Computed gap between filled and empty levels and maximum atomic spin moment for selected point defects in crystals that contain silicon

In the table, 9 point defects in crystals that contain silicon appear with their gap between filled and empty levels and maximum atomic spin moment. Each value was calculated with PBE in VASP. We took the crystal structures as previously relaxed with PBEsol.

\begin{tabular}{lrrrr}
\hline
crystal & crystal structure & defect & gap between filled and empty levels (eV) & max. spin moment of an atom (μB) \\
\hline
Si3GeO8 & C2 & Si vacancy (site 1 of 2), cell of 23 atoms & 0.86 & 0.8 \\
Si2SnO6 & C2 & Sn vacancy, cell of 35 atoms & 0.48 & 0.7 \\
SiGeO4 & Cmmm & 6.25\% N, +2\% biaxial strain in the (001) plane & 0.81 & 0.6 \\
SnSiO4 & P-42\_1m & Si vacancy, cell of 23 atoms & 0.00 & 0.5 \\
Si3Ge3N8 & Cc & N-on-Si antisite (site 1 of 3), cell of 28 atoms & 0.26 & 0.3 \\
Si2GeO6 & C2 & Li interstitial, cell of 37 atoms & 0.00 & 0.3 \\
HfSi2SnO8 & I-4m2 & B-doped, cell of 36 atoms & 0.17 & 0.2 \\
ZrHf2Si3N8 & P1 & N vacancy (site 1 of 8), cell of 27 atoms & 0.24 & 0.1 \\
SiGe4 & C2/m & Ge vacancy (site 4 of 4), cell of 29 atoms & 0.00 & 0.0 \\
\hline
\end{tabular}

As a rule, though not without exceptions, the crystals with the larger gap between filled and empty levels were also those with the larger maximum atomic spin moment. Comparing the N vacancy in ZrHf2Si3N8 with the Si vacancy in SnSiO4 gave a counterexample. The gap between filled and empty levels of the N vacancy in ZrHf2Si3N8, 0.24 eV, was larger than that of the Si vacancy in SnSiO4, 0.00 eV, whereas its maximum atomic spin moment, 0.1 μB, was smaller than the 0.5 μB found for the Si vacancy in SnSiO4. Taking only the 6 crystals that contain oxygen, we obtained a mean maximum atomic spin moment of 0.5 μB, compared with 0.1 μB for all others. At one end of the range stood the Si vacancy in Si3GeO8, with a maximum atomic spin moment of 0.8 μB, the largest maximum atomic spin moment in the table. At the other end stood the Ge vacancy in SiGe4, with 0.0 μB.